The table holds calculated band gaps. It covers 6 crystals of space group Pnnm. The calculations used PBE in Quantum ESPRESSO. The atomic positions and cells were relaxed with PBEsol before this step. The mean atomic mass is not a calculated result. It follows from the formula.

| crystal | band gap (eV) | mean atomic mass (u) |
|---|---|---|
| FeP2 | 0.460 | 39.26 |
| CaBr2 | 4.593 | 66.63 |
| InS | 0.903 | 73.44 |
| RuAs2 | 0.460 | 83.64 |
| NiSb2 | 0.000 | 100.74 |
| FeTe2 | 0.149 | 103.68 |

The band gap is largest for CaBr2, 4.593 eV, and smallest for NiSb2, 0.000 eV. As a rule, the mean atomic mass is lower where the band gap is larger. The rule is not strict. An exception: InS has a larger band gap than FeP2 (0.903 eV against 0.460 eV). Its mean atomic mass is higher all the same (73.44 u against 39.26 u).